## Crystals of space group P3m1 that contain sulfur: effective hole mass and minimum direct gap

This table holds calculated values of the effective hole mass and minimum direct gap for 6 crystals of space group P3m1 that contain sulfur. The calculations were done in VASP at the PBE+U level.

| crystal | hole mass (mₑ) | minimum direct gap (eV) |
|---|---|---|
| MgPb2SeS2 | 0.223 | 0.76 |
| HgPbS2 | 0.719 | 0.80 |
| ZnPbS2 | 0.618 | 1.60 |
| ZnPbSeS | 0.533 | 1.62 |
| Zn2SeS | 0.361 | 1.72 |
| MgPbS2 | 0.681 | 1.77 |

If we compare the effective hole mass with the minimum direct gap, no consistent pattern appears for these crystals. If we separate out the 3 crystals that contain selenium, their effective hole mass averages 0.372 mₑ. For the rest, the average is 0.673 mₑ.